**Table of mean nearest-neighbour distance and density for crystals of space group C2/m**

For 17 crystals of space group C2/m I computed mean nearest-neighbour distance and density at the LDA level in SIESTA 5.4.2. The table gives the values. The mean atomic mass is not a result of the calculations. It follows directly from the formula. LDA usually gives volumes slightly smaller than measured ones, and so densities slightly too high.

| crystal | mean nearest-neighbour distance (Å) | mean atomic mass (u) | density (g/cm³) |
|---|---|---|---|
| ScB3N4 | 1.53 | 16.68 | 3.3 |
| TiSn2S6 | 2.49 | 53.07 | 4.3 |
| Sc3AlN4 | 2.12 | 27.23 | 4.4 |
| Zr2Si3GeN8 | 1.87 | 32.24 | 5.2 |
| CdN4 | 1.53 | 33.69 | 5.3 |
| PdBi2S6 | 2.35 | 79.64 | 5.8 |
| CaHfH6 | 1.96 | 28.08 | 6.3 |
| ScInN2 | 2.24 | 46.95 | 6.7 |
| ReMoS4 | 2.37 | 68.40 | 6.9 |
| ZrPtSe2S2 | 2.48 | 84.73 | 7.0 |
| Zr3HfSe8 | 2.65 | 90.33 | 7.1 |
| HfPtS4 | 2.43 | 83.64 | 7.2 |
| Ga2InN3 | 2.12 | 49.38 | 7.9 |
| Zr5HfN6 | 2.24 | 59.89 | 8.6 |
| TaWSi4 | 2.62 | 79.52 | 9.7 |
| Zr4Hf3N7 | 2.23 | 71.32 | 10.4 |
| Hf6C5 | 2.22 | 102.82 | 13.1 |

A pair with similar mean nearest-neighbour distance but distinct mean atomic mass is Zr5HfN6 (2.24 Å, 59.89 u) and Hf6C5 (2.22 Å, 102.82 u). Sorting by mean nearest-neighbour distance shows a tendency: the crystals with a larger mean nearest-neighbour distance mostly have a higher mean atomic mass. An exception is TiSn2S6: its mean nearest-neighbour distance (2.49 Å) is larger than that of Hf6C5 (2.22 Å), yet its mean atomic mass (53.07 u) is lower than that of Hf6C5 (102.82 u).